# Crystals with the fcc structure and their computed Fermi velocity and density of states near the Fermi level

I calculated the Fermi velocity and density of states near the Fermi level of 8 crystals with the fcc structure with PW91, using FLEUR MaX-R8.1, and put the results in the table below. For the structures I used PBE relaxations done in advance, with a different method from the one used here.

```json
[
  {"crystal": "Pd", "mean Fermi velocity (×10⁵ m/s)": 2.743, "DOS within 0.2 eV of the Fermi level (states/eV per atom)": 2.251},
  {"crystal": "Ti", "mean Fermi velocity (×10⁵ m/s)": 3.407, "DOS within 0.2 eV of the Fermi level (states/eV per atom)": 1.724},
  {"crystal": "Rh", "mean Fermi velocity (×10⁵ m/s)": 5.872, "DOS within 0.2 eV of the Fermi level (states/eV per atom)": 1.366},
  {"crystal": "Co", "mean Fermi velocity (×10⁵ m/s)": 3.705, "DOS within 0.2 eV of the Fermi level (states/eV per atom)": 1.183},
  {"crystal": "Cu", "mean Fermi velocity (×10⁵ m/s)": 10.863, "DOS within 0.2 eV of the Fermi level (states/eV per atom)": 0.305},
  {"crystal": "Au", "mean Fermi velocity (×10⁵ m/s)": 13.311, "DOS within 0.2 eV of the Fermi level (states/eV per atom)": 0.290},
  {"crystal": "Ni", "mean Fermi velocity (×10⁵ m/s)": 2.815, "DOS within 0.2 eV of the Fermi level (states/eV per atom)": 1.690},
  {"crystal": "Ag", "mean Fermi velocity (×10⁵ m/s)": 13.914, "DOS within 0.2 eV of the Fermi level (states/eV per atom)": 0.275}
]
```

The density of states near the Fermi level and the Fermi velocity run against each other fairly well: a higher density of states near the Fermi level mostly means a lower Fermi velocity, with some exceptions. I'd point to Ti and Ni as one exception. The density of states near the Fermi level is 1.724 states/eV per atom for Ti and 1.690 states/eV per atom for Ni, while the Fermi velocity is 3.407 ×10⁵ m/s for Ti and 2.815 ×10⁵ m/s for Ni, so the Fermi velocity of Ti is higher despite its higher density of states near the Fermi level. The density of states near the Fermi level ranges from 0.275 states/eV per atom for Ag up to 2.251 states/eV per atom for Pd.